The table lists the volume per atom and density of 14 crystals of space group P6_3/mmc, as calculated with PET-OMat-S in UPET. Mean atomic masses are taken from the chemical formula and are not results of the calculations.

```
crystal   volume per atom (Å³)  density (g/cm³)  mean atomic mass (u)
Zn2Al2O5                10.550             4.63                    29
VC                       9.242             5.66                    31
Nb3Al3C5                11.415             5.55                    38
GaCuO2                  11.384             6.03                    41
MnAlNi                  12.520             6.22                    47
Ni2Si                   10.947             7.36                    48
InCuO2                  14.240             6.13                    53
CoNi3                   10.815             9.02                    59
TlCuO2                  16.024             7.77                    75
ScTlS2                  23.543             5.53                    78
MgSn3                   26.073             6.06                    95
HfC                     14.878            10.63                    95
MnCoPb                  15.986            11.12                   107
ZrOs2                   17.020            15.34                   157
```

Among the crystals listed, the density is highest for ZrOs2 at 15.34 g/cm³ and lowest for Zn2Al2O5 at 4.63 g/cm³. The density mostly increases along with the mean atomic mass. ScTlS2 does not follow this tendency. Compared with MnAlNi, it has the higher mean atomic mass (78 u against 47 u), but the lower density (5.53 g/cm³ against 6.22 g/cm³). The atoms of ScTlS2 occupy more volume than those of MnAlNi (23.543 Å³ against 12.520 Å³). This is why ScTlS2 is the less dense crystal, even though its atoms are heavier. Crystals that contain aluminium, 3 in number, have a mean density of 5.47 g/cm³. For the others the mean is 8.24 g/cm³.